The values of formation energy, effective hole mass and volume per atom shown here for 8 crystals that contain zirconium were obtained from calculations with r2SCAN+D3(BJ), run in VASP 6.6.1.

```
crystal     structure  formation energy (eV/atom)  hole mass (mₑ)  volume per atom (Å³)
ZrHf2Se3S3       P3m1                      -1.725           0.280                23.760
ZrHf2Te2S4       C2/m                      -1.576           0.324                26.117
ZrHf3Se8          P-1                      -1.567           0.325                25.198
ZrHfSe2S2          Cm                      -1.725           0.336                23.857
ZrHf3Se8         C2/m                      -1.568           0.539                25.191
ZrHf2Se5S          Cm                      -1.619           0.603                24.813
Zr3Se2S4          P-1                      -1.770           0.727                23.767
Zr2Hf3S10        C2/m                      -1.884           0.787                22.389
```

The largest volume per atom in the table belongs to ZrHf2Te2S4 (26.117 Å³), the smallest to Zr2Hf3S10 (22.389 Å³). There is a general tendency for a higher formation energy to go with a larger volume per atom. The tendency does not hold for ZrHf2Se3S3 and Zr3Se2S4. Although the formation energy of ZrHf2Se3S3 is higher (-1.725 eV/atom compared with -1.770 eV/atom), its volume per atom of 23.760 Å³ is smaller than the 23.767 Å³ of Zr3Se2S4.